### Results for crystals that contain molybdenum: mean nearest-neighbour distance, formation energy and maximum zone-centre phonon frequency without LO shift

Calculated values of mean nearest-neighbour distance, formation energy and maximum zone-centre phonon frequency without LO shift are given below for 16 crystals that contain molybdenum. All were obtained with SevenNet-l3i5 in SevenNet 0.13.0.

```
crystal     structure  mean nearest-neighbour distance (Å)  formation energy (eV/atom)  max. phonon at Γ, no LO shift (cm⁻¹)
ZrTi2Mo3N6       P3m1                               2.1333                       -0.92                                 602.9
Ti2NbMo3N6       P3m1                               2.1227                       -0.79                                 614.3
Al3Mo          I4/mmm                               2.6927                       -0.38                                 327.8
MoSiGe         P4/mmm                               2.6468                       -0.28                                 412.3
TaCr2MoCN3       P3m1                               2.1142                       -0.27                                 702.5
MoSiGe           F222                               2.5706                       -0.27                                 323.9
HfCo4Mo         F-43m                               2.5168                       -0.24                                 344.2
TiCo4Mo         P-6m2                               2.4560                       -0.22                                 389.0
TiCo6Mo         P-6m2                               2.4912                       -0.20                                 274.7
CrMoCN           P3m1                               2.0590                       -0.15                                 855.8
ScNbFe2Mo2       Imm2                               2.6391                       -0.14                                 317.4
RuMo3CN3         P3m1                               2.1215                       -0.11                                 700.0
Al3Mo2           Fmmm                               2.6639                       -0.04                                 357.2
TiMo6            Fmmm                               2.7189                       -0.04                                 233.4
RuMoCN         P6_3mc                               2.0371                        0.21                                 623.4
ReMoC2S2         P2/m                               2.1685                        0.45                                 859.0
```

No clear relation between the maximum zone-centre phonon frequency without LO shift and the formation energy is found in this table. If the table is divided, the 5 crystals that contain carbon give a mean formation energy of 0.03 eV/atom, and the others give -0.32 eV/atom. At the ends of the range of the formation energy stand ReMoC2S2 (0.45 eV/atom) and ZrTi2Mo3N6 (-0.92 eV/atom). Nearly equal values of the maximum zone-centre phonon frequency without LO shift are found for CrMoCN and ReMoC2S2 (855.8 cm⁻¹, 859.0 cm⁻¹), but the formation energy is clearly different (-0.15 eV/atom against 0.45 eV/atom).